**Overview of crystals of four elements with calculated bulk modulus and elastic constant C11**

This table gives calculated values, not measured ones: the bulk modulus and elastic constant C11 of 15 crystals of four elements, obtained with PBE in the unnamed plane-wave code.

```json
[
  {"crystal": "K4ZnAsP (R3m)", "bulk modulus (GPa)": 15.91, "C11 (GPa)": 29.2},
  {"crystal": "LiInTeSe (P3m1)", "bulk modulus (GPa)": 34.48, "C11 (GPa)": 68.2},
  {"crystal": "MgPb2Te2Se (P-3m1)", "bulk modulus (GPa)": 43.76, "C11 (GPa)": 71.5},
  {"crystal": "NiSnPF (P4/mmm)", "bulk modulus (GPa)": 63.33, "C11 (GPa)": 77.8},
  {"crystal": "Pb4TeSeS2 (R3m)", "bulk modulus (GPa)": 47.04, "C11 (GPa)": 81.2},
  {"crystal": "NaLiSc2Te4 (P4/mmm)", "bulk modulus (GPa)": 45.74, "C11 (GPa)": 88.5},
  {"crystal": "Li2Mn3CdO8 (R-3m)", "bulk modulus (GPa)": 87.78, "C11 (GPa)": 222.8},
  {"crystal": "Li2TaNbO6 (P4/m)", "bulk modulus (GPa)": 146.77, "C11 (GPa)": 237.4},
  {"crystal": "InFe2Co4Sb (R-3m)", "bulk modulus (GPa)": 155.90, "C11 (GPa)": 250.2},
  {"crystal": "BaSrGe2O6 (P4/mmm)", "bulk modulus (GPa)": 146.92, "C11 (GPa)": 250.3},
  {"crystal": "AlGaTeO6 (P-42_1m)", "bulk modulus (GPa)": 187.99, "C11 (GPa)": 255.2},
  {"crystal": "Ba3ZrRu2O9 (P-3m1)", "bulk modulus (GPa)": 160.41, "C11 (GPa)": 278.5},
  {"crystal": "ZrTiPb2O6 (Fm-3m)", "bulk modulus (GPa)": 164.62, "C11 (GPa)": 286.2},
  {"crystal": "V2MnCoAs2 (R3m)", "bulk modulus (GPa)": 180.51, "C11 (GPa)": 291.0},
  {"crystal": "Na2TaAsO6 (R-3)", "bulk modulus (GPa)": 159.90, "C11 (GPa)": 308.6}
]
```

The table shows a tendency for the bulk modulus to increase along with the elastic constant C11. The tendency does not hold between Na2TaAsO6 and AlGaTeO6: the elastic constant C11 is 308.6 GPa for Na2TaAsO6 and 255.2 GPa for AlGaTeO6, but the bulk modulus is 159.90 GPa for Na2TaAsO6 and 187.99 GPa for AlGaTeO6, so Na2TaAsO6 has the lower bulk modulus. The comparison of NaLiSc2Te4 with NiSnPF gives another counterexample. Although NaLiSc2Te4 has the higher elastic constant C11 of the two (88.5 GPa against 77.8 GPa), its bulk modulus is lower than that of NiSnPF, at 45.74 GPa against 63.33 GPa. K4ZnAsP marks the lower end of the elastic constant C11 values with 29.2 GPa, and Na2TaAsO6 the upper end with 308.6 GPa.